### Crystals of space group P4/mmm: elastic constant C13, elastic constant C44 and elastic constant C33

This section looks at 10 crystals of space group P4/mmm. For each of them, the elastic constant C13, elastic constant C44 and elastic constant C33 were calculated with MACE-MPA-0, using MACE 0.3.16.

```
crystal    C13 (GPa)  C44 (GPa)  C33 (GPa)
ZrNbCN         144.2        105        484
CaTiAl2O6       98.9        104        367
Al5CuWMo        98.9        105        346
KLaTiRuO6      128.0         72        293
NdGdV2O6       137.9         25        284
Al2CuRu        102.0         89        250
Ti4Pd3Ir       114.8         44        248
InAgPt6        159.7         77        228
InCuSn2         50.5          8         61
K6BiAs          11.9         11         15
```

On the whole, the elastic constant C33 tends to be higher where the elastic constant C44 is higher. InAgPt6 and NdGdV2O6 go against this tendency. InAgPt6 has the higher elastic constant C44 of the two (77 GPa against 25 GPa), but its elastic constant C33 (228 GPa) is lower than that of NdGdV2O6 (284 GPa).